What follows is a set of 14 crystals of space group Pmm2 that contain arsenic, with the formation energy, longitudinal speed of sound, shear modulus and mean nearest-neighbour distance of each worked out by calculation with PET-MAD-S 1.6 in UPET 0.3.1.

```
crystal	formation energy (eV/atom)	longitudinal speed of sound (km/s)	shear modulus (GPa)	mean nearest-neighbour distance (Å)
AlGaIn2Bi2As2	-0.1903	3.6	24.4	2.616
AlInBiAs	-0.2073	3.8	25.0	2.615
AlInSbAs	-0.3309	4.3	26.1	2.585
Sr2Li2AsP	-1.0948	4.7	27.1	2.747
Al2In2SbAs3	-0.3999	4.5	29.0	2.548
Al3InSb2As2	-0.3643	4.6	29.4	2.557
Ga2In2SbAs3	-0.3304	4.1	30.1	2.551
Al3GaSb2As2	-0.3790	4.9	33.3	2.533
Al2In4AsP5	-0.4693	5.2	34.4	2.480
Al5GaSb2As4	-0.4582	5.1	35.2	2.495
Al4SbAs3	-0.5025	5.4	36.5	2.491
Al5InAs6	-0.5704	5.3	37.0	2.469
Ga4As3P	-0.4578	4.9	42.3	2.412
In4B4As3P5	0.0123	5.7	50.3	2.205
```

A larger mean nearest-neighbour distance tends to go with a lower shear modulus in this table. One pair that breaks the pattern is Sr2Li2AsP and AlInBiAs. Although Sr2Li2AsP has a larger mean nearest-neighbour distance (2.747 Å, compared with 2.615 Å for AlInBiAs), its shear modulus is higher (27.1 GPa, compared with 25.0 GPa). In4B4As3P5 has the highest shear modulus in the table, 50.3 GPa, and AlGaIn2Bi2As2 the lowest shear modulus, 24.4 GPa. The 4 crystals that contain phosphorus have a mean shear modulus of 38.5 GPa, against 30.6 GPa for the rest.